Crystals of four elements: calculated formation energy, mean nearest-neighbour distance and density

We calculate the formation energy, mean nearest-neighbour distance and density of 9 crystals of four elements with PBEsol in VASP, and the table below gives the results. The column of mean atomic masses needs no calculation, since the formula fixes it.

| crystal | structure | mean atomic mass (u) | formation energy (eV/atom) | mean nearest-neighbour distance (Å) | density (g/cm³) |
|---|---|---|---|---|---|
| CaLa2TiO6 | R-3 | 46 | -3.3809 | 2.071 | 5.72 |
| AuSn2BiO6 | Pmm2 | 74 | -1.1221 | 2.075 | 8.86 |
| KLiAgI3 | Pmm2 | 89 | -1.0943 | 2.909 | 4.29 |
| NbPt4MoSi6 | Pm | 95 | -0.7226 | 2.443 | 10.64 |
| IrRuSiGe | Pmn2_1 | 99 | -0.5003 | 2.454 | 11.61 |
| ScTaSnAs | Pmmn | 105 | -0.4255 | 2.627 | 8.53 |
| Cu4SiSn3P8 | C2 | 55 | -0.0414 | 2.296 | 4.63 |
| Si2Ge3SnP8 | Pm | 46 | 0.1333 | 2.296 | 3.53 |
| SiGeSn2Te8 | Pmmm | 113 | 0.1881 | 2.773 | 5.91 |

Crystals with a higher mean atomic mass mostly have a larger mean nearest-neighbour distance as well. IrRuSiGe and KLiAgI3 go against this tendency: IrRuSiGe has the higher mean atomic mass (99 u against 89 u), yet its mean nearest-neighbour distance is smaller, 2.454 Å against 2.909 Å. KLiAgI3 has the largest mean nearest-neighbour distance in the table, 2.909 Å, and CaLa2TiO6 has the smallest mean nearest-neighbour distance, 2.071 Å.